## Table of density, density of states near the Fermi level and band gap for crystals that contain sulfur

The table below lists the density, density of states near the Fermi level and band gap of 13 crystals that contain sulfur, all calculated with PBE in VASP. Expect PBE band gaps to be smaller than what is measured, as is usually the case.

| crystal | structure | density (g/cm³) | DOS within 0.2 eV of the Fermi level (states/eV per atom) | band gap (eV) |
|---|---|---|---|---|
| In2TeS2 | I4/mmm | 5.74 | 0.85 | 0.000 |
| Ba2PbBiS6 | C2/m | 5.12 | 0.51 | 0.000 |
| CrMoS6 | Fm-3m | 2.92 | 0.88 | 0.000 |
| Cu2AuAsS4 | P-42m | 5.42 | 0.47 | 0.000 |
| Sr2MgReS6 | Fm-3m | 4.30 | 0.68 | 0.000 |
| PdS | NiAs type | 6.98 | 0.52 | 0.000 |
| ZnHgS2 | R-3m | 7.17 | 0.29 | 0.000 |
| Ag2As2Te3S3 | Cm | 4.53 | 0.36 | 0.000 |
| LiDyS2 | R-3m | 4.75 | 1.18 | 0.000 |
| BaNiS2 | P4/nmm | 4.95 | 0.50 | 0.000 |
| ZrS | NiAs type | 5.78 | 0.42 | 0.000 |
| Sr2TiIrS6 | I4/m | 4.83 | 0.44 | 0.000 |
| AgOsS3 | R3c | 7.19 | 0.70 | 0.000 |

The density is highest for AgOsS3 (7.19 g/cm³) and lowest for CrMoS6 (2.92 g/cm³). I could not find any clear connection between the density and the density of states near the Fermi level in these crystals. A similar density does not guarantee a similar density of states near the Fermi level. LiDyS2 and Sr2TiIrS6 sit at 4.75 g/cm³ and 4.83 g/cm³, yet their density of states near the Fermi level values are 1.18 states/eV per atom and 0.44 states/eV per atom.